Results for crystals of three elements: density of states near the Fermi level and degree of spin polarisation near the Fermi level

We calculate density of states near the Fermi level and degree of spin polarisation near the Fermi level for 11 crystals of three elements with LAK, using VASP, and list them below. All structures were relaxed with r2SCAN before these calculations. Unlike the other values, the mean atomic mass follows directly from the formula.

| crystal | structure | DOS within 0.2 eV of the Fermi level (states/eV per atom) | mean atomic mass (u) | degree of spin polarisation (%) |
|---|---|---|---|---|
| CoRuMo2 | P3m1 | 0.8 | 88 | 14.43 |
| MnRhAs | P-62m | 0.6 | 78 | 28.13 |
| Mn4In5Ni | P4/mmm | 0.6 | 85 | 44.81 |
| Hf3V2N5 | Immm | 0.3 | 71 | 45.04 |
| Cr3NiBi4 | P-3m1 | 0.4 | 131 | 54.49 |
| AlCoRu | half-Heusler | 0.6 | 62 | 58.89 |
| SrCo2O3 | Cmmm | 0.2 | 42 | 77.02 |
| TiTaO4 | I-4m2 | 0.3 | 49 | 78.47 |
| RuBiO3 | cubic perovskite | 0.6 | 72 | 81.59 |
| Sr2VO4 | I4/mmm | 0.3 | 41 | 99.57 |
| VMnO3 | R3c | 0.6 | 31 | 100.00 |

As a rule, where the degree of spin polarisation near the Fermi level is higher, the mean atomic mass is lower. Exceptions exist, among them Cr3NiBi4 and MnRhAs. The degree of spin polarisation near the Fermi level of Cr3NiBi4 is higher (54.49 % versus 28.13 %), while its mean atomic mass is higher (131 u versus 78 u). At the top in degree of spin polarisation near the Fermi level stands VMnO3 with 100.00 %, at the bottom CoRuMo2 with 14.43 %.